Using VASP 6.6.1 with rev-vdW-DF2, we computed the substitution energy and density of states near the Fermi level for a set of 9 chlorine-doped crystals, listed in the table that follows.

| crystal | crystal structure | defect | substitution energy (eV) | DOS within 0.4 eV of the Fermi level (states/eV per atom) |
|---|---|---|---|---|
| TaWTe2Se2 | P3m1 | Cl-doped, cell of 24 atoms | 0.4 | 0.5 |
| PdPtTe2S2 | Pm | Cl-doped, cell of 24 atoms | -0.1 | 0.4 |
| ZrPtSe2S2 | P3m1 | Cl-doped, cell of 24 atoms | -0.2 | 0.2 |
| TaReMo2S8 | Pmm2 | Cl-doped, cell of 24 atoms | -0.3 | 0.4 |
| ZrTiSeS3 | P3m1 | Cl-doped, cell of 24 atoms | -0.4 | 0.4 |
| Hf4TeSe7 | P3m1 | Cl-doped, cell of 36 atoms | -0.5 | 0.3 |
| NbSe2 | P-6m2 | Cl-doped, cell of 36 atoms | -1.0 | 0.7 |
| TaWSe4 | P-3m1 | Cl-doped, cell of 36 atoms | -1.0 | 0.4 |
| HfTiTe2Se2 | Pm | Cl-doped, cell of 24 atoms | -1.4 | 0.4 |

Among these crystals, Cl-doped TaWTe2Se2 has the highest substitution energy, at 0.4 eV, while Cl-doped HfTiTe2Se2 has the lowest substitution energy, at -1.4 eV. There is no clear link between the substitution energy and the density of states near the Fermi level in these results. Each defect is neutral, and any atom added or removed is exchanged with its pure element.